Table of bulk modulus and mean nearest-neighbour distance for crystals that contain titanium

I calculated bulk modulus and mean nearest-neighbour distance for 9 crystals that contain titanium with PET-OMat-S, using UPET 0.3.1. The results are collected in the table below. I note that calculations like these cannot tell which of the crystals can be made. Some of them exist only on paper.

| crystal | bulk modulus (GPa) | mean nearest-neighbour distance (Å) |
|---|---|---|
| Ti2RuMo (Heusler) | 186.57 | 2.7020 |
| TiSi2C3 (I-4m2) | 183.86 | 1.9276 |
| TiSi2C3 (P3m1) | 182.94 | 1.9220 |
| TiAlCoMo (F-43m) | 154.51 | 2.6500 |
| TiZnIn2N4 (P-6m2) | 134.42 | 2.0709 |
| ZrTi3Si2Ge2 (Pm) | 133.22 | 2.5596 |
| Ti2AlGa (Pmmm) | 108.26 | 2.8074 |
| CaTiGa4 (P6/mmm) | 60.23 | 2.6961 |
| TiSnS4 (Imma) | 40.25 | 2.4823 |

The bulk modulus and the mean nearest-neighbour distance do not appear to be related in any clear way here.